### Values of substitution energy and change in volume per atom obtained for copper-doped crystals that contain iridium

Calculations with PBEsol in VASP gave the substitution energy and change in volume per atom of 8 copper-doped crystals that contain iridium, which are collected in the table below.

| crystal | crystal structure | defect | substitution energy (eV) | change in volume (%) |
|---|---|---|---|---|
| Zr2Ir | I4/mcm | Cu-doped, cell of 24 atoms | 1.602 | -1.18 |
| PtIr | Pmmn | Cu-doped, cell of 32 atoms | -0.077 | -0.64 |
| YIr2 | cubic Laves | Cu-doped, cell of 24 atoms | 0.521 | -0.63 |
| CoIrSi4 | P4/mmm | Cu-doped, cell of 24 atoms | 1.552 | -0.61 |
| IrRu5 | R32 | Cu-doped, cell of 24 atoms | 1.284 | -0.58 |
| Co3IrSi3Ge | R3 | Cu-doped, cell of 32 atoms | 1.353 | -0.56 |
| Ir | fcc | Cu-doped, cell of 27 atoms | 0.779 | -0.46 |
| Al6Ni2IrRu3 | P4mm | Cu-doped, cell of 24 atoms | 0.756 | 0.71 |

The largest change in volume per atom in the table was that of Cu-doped Al6Ni2IrRu3 (0.71 %), and the smallest was that of Cu-doped Zr2Ir (-1.18 %). Within this table, the substitution energy showed no consistent dependence on the change in volume per atom. The defects carried no charge, and their energies were taken relative to the pure elements with which atoms were exchanged.